The table below lists the volume per atom, band gap and density of 10 crystals that contain oxygen, all calculated with r2SCAN in the unnamed plane-wave code.

```
crystal            volume per atom (Å³)  band gap (eV)  density (g/cm³)
PbO2 (rutile)                      14.1            0.0            9.386
In2O3 (Pnma)                       11.9            0.9            7.777
GaInO3 (R3m)                       11.5            2.1            6.709
LaLuY2O6 (I-42m)                   14.7            3.3            6.639
Zr2TiO6 (Immm)                     10.4            2.1            5.788
SrCaGe2O6 (Pmma)                   10.7            1.3            5.727
Al4SnPbO8 (Pm)                     14.2            4.1            4.702
YSc2AlSi4O14 (C2)                  11.4            4.7            3.605
BeO (rock salt)                     5.9            9.5            3.505
SiGeO4 (P6_3)                      16.4            5.2            2.771
```

The lowest density is found for SiGeO4 (2.771 g/cm³), the highest density for PbO2 (9.386 g/cm³). Moving to entries with a larger band gap, one usually finds that the density is lower. An exception is LaLuY2O6: its band gap (3.3 eV) is larger than that of SrCaGe2O6 (1.3 eV), yet its density, 6.639 g/cm³, is higher than that of SrCaGe2O6 (5.727 g/cm³). These calculations do not establish that all of the crystals can be made, and some of them exist only on paper.